Lattice parameter a and elastic constant C33 in a set of crystals of space group R3m that contain nitrogen

Calculations with MACE-MPA-0+D3(BJ) in MACE provide the lattice parameter a and elastic constant C33 of 16 crystals of space group R3m that contain nitrogen, which are given in the table below. The mean atomic mass is included for reference. It is derived from the formula, not from the calculations.

| crystal | a (Å) | C33 (GPa) | mean atomic mass (u) |
|---|---|---|---|
| ZnGeN2 | 3.1960 | 306.4 | 41.5 |
| ZnSiN2 | 3.0597 | 401.0 | 30.4 |
| Al2PN | 3.4044 | 273.1 | 24.7 |
| AlGaIn3N5 | 3.3668 | 271.1 | 51.1 |
| Hf2BrN2Cl | 3.5930 | 40.0 | 83.4 |
| YSc2Al2N5 | 3.1206 | 422.6 | 30.3 |
| Y2AlInN4 | 3.3014 | 364.2 | 47.0 |
| YSc3GaN5 | 3.2083 | 407.3 | 36.4 |
| ScInN2 | 3.5075 | 191.2 | 46.9 |
| YSc3AlN5 | 3.1777 | 438.9 | 32.1 |
| Sc2Al2InN5 | 3.0855 | 449.9 | 32.9 |
| MgGeN2 | 3.2311 | 299.2 | 31.2 |
| YSc2InN4 | 3.2931 | 324.3 | 43.7 |
| YSc3InN5 | 3.2673 | 330.1 | 40.9 |
| Y2ScInN4 | 3.3673 | 307.0 | 49.2 |
| Y2Al2InN5 | 3.2115 | 397.7 | 41.7 |

The largest lattice parameter a is found for Hf2BrN2Cl and the smallest for ZnSiN2. A tendency can be seen in the table: a higher elastic constant C33 mostly comes with a smaller lattice parameter a.

Y2AlInN4 and ZnGeN2 form an exception: with elastic constant C33 values of 364.2 GPa and 306.4 GPa, the lattice parameter a of Y2AlInN4 (3.3014 Å) is larger than that of ZnGeN2 (3.1960 Å). The tendency is also not followed by YSc3AlN5 and ZnSiN2. In this pair it is YSc3AlN5 that has the higher elastic constant C33, at 438.9 GPa compared with 401.0 GPa for ZnSiN2. Its lattice parameter a, however, is larger, amounting to 3.1777 Å as against 3.0597 Å. Consider the series YSc3AlN5 3.1777 Å, YSc3GaN5 3.2083 Å, YSc3InN5 3.2673 Å. Only one element differs from step to step, each time the next one down its group, and the lattice parameter a becomes larger at each step.